### Volume per atom, formation energy and density of crystals of space group P4/mmm

We look at the volume per atom, formation energy and density of 10 crystals of space group P4/mmm. The numbers are calculated, not measured. The method is SevenNet-l3i5, and the program is SevenNet 0.13.0. The column for mean atomic mass comes from the chemical formula alone.

```
crystal     volume per atom (Å³)  mean atomic mass (u)  formation energy (eV/atom)  density (g/cm³)
Zr3TiO8                    10.91                 37.46                       −3.12              5.7
SrCaTi2O6                  12.01                 31.94                       −3.11              4.4
Co2RuMo                    12.54                 78.72                        0.04             10.4
La2LuAlO6                  13.11                 57.58                       −3.21              7.3
V3W                        14.06                 84.17                       −0.09              9.9
Ti2MnRu                    14.16                 62.94                       −0.56              7.4
NaLaTa2O7                  15.33                 57.80                       −2.86              6.3
Al4CuIr                    17.02                 60.62                       −0.48              5.9
SrCaSn2Se6                 28.99                 83.89                       −0.61              4.8
La6SnPb                    32.45                144.92                       −0.46              7.4
```

A higher mean atomic mass usually means a larger volume per atom in this table. The link is a tendency, not an exact one. An exception appears with Co2RuMo and NaLaTa2O7. Of the two, Co2RuMo has the higher mean atomic mass: 78.72 u versus 57.80 u. Its volume per atom, however, is smaller: 12.54 Å³ versus 15.33 Å³.

We see the same break with V3W and Al4CuIr. For V3W, the mean atomic mass is 84.17 u. For Al4CuIr, it is 60.62 u. So V3W has the higher mean atomic mass of the two. Still, its volume per atom is smaller: 14.06 Å³ for V3W and 17.02 Å³ for Al4CuIr. V3W and SrCaSn2Se6 are a useful pair. They share nearly the same mean atomic mass (84.17 u and 83.89 u). Yet their volume per atom is clearly different (14.06 Å³ and 28.99 Å³).

Not every crystal in this list is known to be makeable. Calculations of this kind do not settle that. A few exist only on paper.